**Table of Poisson's ratio, elastic constant C12 and lattice parameter a for crystals of the Cu3Au type**

Below are the Poisson's ratio, elastic constant C12 and lattice parameter a of 13 crystals of the Cu3Au type. They were calculated with PBEsol. The program was the unnamed code.

```
crystal	Poisson's ratio	C12 (GPa)	a (Å)
LiFe3	0.320	134	3.4861
Co3W	0.265	222	3.5505
TaCo3	0.266	203	3.5894
Zn3Ni	0.340	121	3.6772
AgRu3	0.302	202	3.8367
TaRh3	0.258	211	3.8460
TaIr3	0.237	244	3.8832
Au3Pd	0.421	169	4.0278
Mg3Al	0.270	32	4.3558
Mg3Sc	0.328	43	4.4801
LuIn3	0.303	46	4.5227
LuMg3	0.336	41	4.5652
MgIn3	0.404	41	4.5690
```

The elastic constant C12 ranges from 32 GPa for Mg3Al to 244 GPa for TaIr3. Crystals with a larger lattice parameter a mostly have a lower elastic constant C12. Compare TaIr3 with LiFe3. The lattice parameter a is larger for TaIr3 (3.8832 Å against 3.4861 Å). The elastic constant C12 is higher for TaIr3 (244 GPa against 134 GPa). This runs against the tendency. 4 crystals in the table contain magnesium. Their mean elastic constant C12 is 39 GPa. The mean for the other crystals is 172 GPa.